What follows is a table of 13 point defects in crystals that contain nickel. For each, the outward shift of the neighbours, maximum shift of a host atom, density of states near the Fermi level and defect formation energy come from calculations with PBE, carried out in VASP.

```
crystal,crystal structure,defect,mean outward shift of neighbours (Å),max. shift of a host atom (Å),DOS within 0.4 eV of the Fermi level (states/eV per atom),defect formation energy (eV)
Ni3Pd2,I4/mmm,"Pd-on-Ni antisite (next to 4 Ni and 8 Pd), cell of 25 atoms",0.04,0.06,1.486,0.1
Al2NiCu,P4/mmm,"Cu vacancy, cell of 31 atoms",-0.07,0.07,0.267,0.4
NiPdAs,P-62m,"Pd vacancy, cell of 26 atoms",-0.01,0.19,0.573,0.3
TiNiSi2,P4/mmm,"Ni-on-Si antisite, cell of 32 atoms",-0.03,0.21,0.548,-0.7
Co2NiSi6,P-3m1,"Co-on-Si antisite (next to 4 Co), cell of 36 atoms",0.00,0.03,0.338,1.2
Co3NiSi8,Pmmm,"Co vacancy (site 1 of 2), cell of 23 atoms",-0.08,0.11,0.264,2.5
CoNiSi4,P4/mmm,"Si-on-Ni antisite, cell of 24 atoms",0.09,0.09,0.262,3.0
TiCoNiSi6,P3m1,"Ti vacancy, cell of 35 atoms",-0.05,0.07,0.321,2.8
LuNi4Sn,F-43m,"Sn vacancy, cell of 23 atoms",-0.03,0.35,0.936,1.4
FeNi3,Cu3Au type,"Ni vacancy, cell of 31 atoms",-0.03,0.06,0.878,1.5
FeNi,R-3m,"Ni vacancy, cell of 31 atoms",-0.02,0.04,1.098,1.9
MnNi,CsCl type,"Ni-on-Mn antisite, cell of 32 atoms",0.02,0.06,0.742,-0.1
SrNi2As2,I4/mmm,"As vacancy, +1.2% biaxial strain in the (001) plane, cell of 24 atoms",0.56,0.57,0.581,1.7
```

Of all the crystals in the table, the As vacancy in SrNi2As2 has the largest maximum shift of a host atom, at 0.57 Å, and the Co-on-Si antisite in Co2NiSi6 has the smallest, at 0.03 Å. Among these crystals, no consistent link between the maximum shift of a host atom and the density of states near the Fermi level stands out.

The defects are neutral, and the energies listed assume that atoms are exchanged with the pure elements.